## Band gaps of crystals of space group C2 that contain phosphorus

We report the band gaps of 16 crystals of space group C2 that contain phosphorus. The values were obtained from LDA calculations in GPAW 26.7.0. All structures were first relaxed with r2SCAN, a method other than the one used here. The mean atomic mass in the table is not a result of the calculations. It follows directly from the chemical formula.

```
crystal	mean atomic mass (u)	band gap (eV)
Ta3Nb2VAs3P3	91.4	0.00
Cd4P6ICl	66.5	1.03
Cd2Sn2As3P	89.7	0.00
Al2Ga2SbAs2P	62.0	0.64
AlGa2P3	43.2	1.48
Al2Ga3InP6	47.0	1.45
AlIn3Sb2P2	84.6	0.00
Al5As2P3	37.8	1.38
Ga3AsP2O12	29.9	3.81
Ta3NbP4	95.0	0.00
Cd2Ge2AsP3	67.2	0.34
Cu2Ag4AsPSe8	81.0	0.00
TaNb3P4	72.9	0.00
Sc2In2P3F3	46.9	0.35
Cd2Sn2AsP3	78.8	0.00
Ga5As2P3	59.1	1.13
```

On the whole, the mean atomic mass and the band gap move in opposite directions, with a higher mean atomic mass mostly matching a smaller band gap. A departure from this pattern appears for Cd4P6ICl and Sc2In2P3F3. The mean atomic mass is higher for Cd4P6ICl (66.5 u) than for Sc2In2P3F3 (46.9 u), yet the band gap is larger for Cd4P6ICl (1.03 eV) than for Sc2In2P3F3 (0.35 eV). The 5 crystals that contain gallium have a mean band gap of 1.70 eV, compared with 0.28 eV for the others.